Elemental crystals: volume per atom and density

For this report, 12 elemental crystals were studied. Their volume per atom and density, as calculated with PBE+D3 in Quantum ESPRESSO, are shown in the table.

| crystal | volume per atom (Å³) | density (g/cm³) |
|---|---|---|
| Te (P3_221) | 33.146 | 6.4 |
| Te (C2/m) | 31.885 | 6.6 |
| La (fcc) | 34.701 | 6.6 |
| Te (Pm-3m) | 31.857 | 6.7 |
| Se (P3_121) | 25.405 | 5.2 |
| Cu (bcc) | 11.256 | 9.4 |
| Ca (fcc) | 41.368 | 1.6 |
| Se (C2/m) | 22.548 | 5.8 |
| Se (Pbam) | 22.836 | 5.7 |
| Al (fcc) | 16.045 | 2.8 |
| Se (P3_221) | 25.931 | 5.1 |
| Te (Cmmm) | 31.835 | 6.7 |

Looking at the volume per atom, the two ends of the range are Ca with 41.368 Å³ and Cu with 11.256 Å³. No clear tendency links the density to the volume per atom in these results. The relation used here is that density is mean atomic mass over volume per atom. When these are expressed in u and Å³, the ratio times 1.6605 gives the density in g/cm³.